# Calculated formation energy and Fermi velocity of crystals that contain indium

For 6 crystals that contain indium, the table gives the formation energy and Fermi velocity as PBE calculations in ABINIT yield them. The mean atomic mass does not come from the calculations but follows directly from the formula.

```
crystal           mean atomic mass (u)  formation energy (eV/atom)  mean Fermi velocity (×10⁵ m/s)
YMgInAu (F-43m)                  106.3                     −0.5767                             8.2
TiInAs2 (P3m1)                    78.1                     −0.2069                             1.8
InCd (CsCl type)                 113.6                      0.0492                            13.4
InNi (WC type)                    86.8                      0.0598                             5.1
TiInCN (P4/mmm)                   47.2                      0.1176                             5.2
AlIn (P4/mmm)                     70.9                      0.1796                            14.5
```

YMgInAu has the lowest formation energy of the set and AlIn the highest, with −0.5767 eV/atom and 0.1796 eV/atom. A higher mean atomic mass usually goes with a lower formation energy, although the trend is not strict. InCd and YMgInAu run against this trend: InCd has the higher mean atomic mass (113.6 u against 106.3 u), yet its formation energy is higher, 0.0492 eV/atom against −0.5767 eV/atom.